Calculations with PW91 in SIESTA gave the density, density of states near the Fermi level and volume per atom shown here. The table contains 9 crystals that contain nitrogen.

| crystal | density (g/cm³) | DOS within 0.2 eV of the Fermi level (states/eV per atom) | volume per atom (Å³) |
|---|---|---|---|
| AlGaAsN (P3m1) | 4.44 | 0.15 | 17.3 |
| Zr2HfCN2 (I4mm) | 8.97 | 0.26 | 12.4 |
| ZrN (NiAs type) | 7.15 | 0.28 | 12.2 |
| B2AsN (R3m) | 4.57 | 0.02 | 10.0 |
| Zr4CN3 (P4/mmm) | 6.99 | 0.32 | 12.4 |
| TiTaN (Cmmm) | 10.29 | 0.55 | 13.1 |
| NbMoN2 (P-6m2) | 8.55 | 0.48 | 10.5 |
| Hf2MoCN2 (Imm2) | 11.78 | 0.39 | 11.6 |
| Zr2Hf3C2N3 (R3m) | 10.57 | 0.24 | 12.3 |

Knowing the volume per atom of a crystal here gives no clear hint about its density. Density equals mean atomic mass over volume per atom. In units of u and Å³, this quotient times 1.6605 is the density in g/cm³. The volume per atom is almost equal for Zr4CN3 (12.4 Å³) and Zr2Hf3C2N3 (12.3 Å³). The density is 6.99 g/cm³ for Zr4CN3 and 10.57 g/cm³ for Zr2Hf3C2N3. Among these crystals, the volume per atom is largest for AlGaAsN (17.3 Å³). It is smallest for B2AsN (10.0 Å³). Measured volumes are usually slightly smaller than those from PW91. The calculated densities are thus slightly too low.